Calculated change in volume per atom and distance to the site's neighbours of point defects in crystals that contain nitrogen

We computed the change in volume per atom and distance to the site's neighbours of 10 point defects in crystals that contain nitrogen at the GFN1-xTB level in tblite 0.8.0, and the table gathers the values.

| crystal | crystal structure | defect | change in volume (%) | mean distance to neighbours (Å) |
|---|---|---|---|---|
| BN | Fmm2 | O-doped, +0.75% biaxial strain in the (010) plane, cell of 24 atoms | −5.1 | 1.4889 |
| B7P3N4 | R3m | 25% C | 0.8 | 1.6690 |
| B3AsN2 | P3m1 | Se-doped, cell of 24 atoms | 1.6 | 1.9798 |
| Si5GeN8 | I-4 | Ga-doped, cell of 28 atoms | 2.1 | 1.9800 |
| Ti2CN | I4_1/amd | 25% B | 1.4 | 2.1485 |
| Ti4CN3 | Cmmm | 16.7% F | 3.0 | 2.1911 |
| GaB4P2N3 | R3m | Pb-doped, cell of 40 atoms | 3.1 | 2.1919 |
| Ti2N | rutile | 12.5% Hf | 1.7 | 2.1955 |
| Ti4C3N | Pm-3m | Bi-doped, cell of 32 atoms | 1.7 | 2.2287 |
| HfTi4N5 | C2/m | S-doped, cell of 30 atoms | 4.6 | 2.3420 |

Crystals with a larger change in volume per atom tend to have a larger distance to the site's neighbours as well, though not necessarily without exceptions. Ti4CN3 with 16.7% F and Bi-doped Ti4C3N run against this pattern. Ti4CN3 with 16.7% F has the larger change in volume per atom (3.0 % vs. 1.7 %), and still its distance to the site's neighbours, 2.1911 Å, is smaller than the 2.2287 Å found for Bi-doped Ti4C3N. The distance to the site's neighbours ranges from 1.4889 Å for O-doped BN to 2.3420 Å for S-doped HfTi4N5. Of the crystals listed, 5 contain titanium. Their distance to the site's neighbours averages 2.2212 Å, against 1.8619 Å for the remaining ones.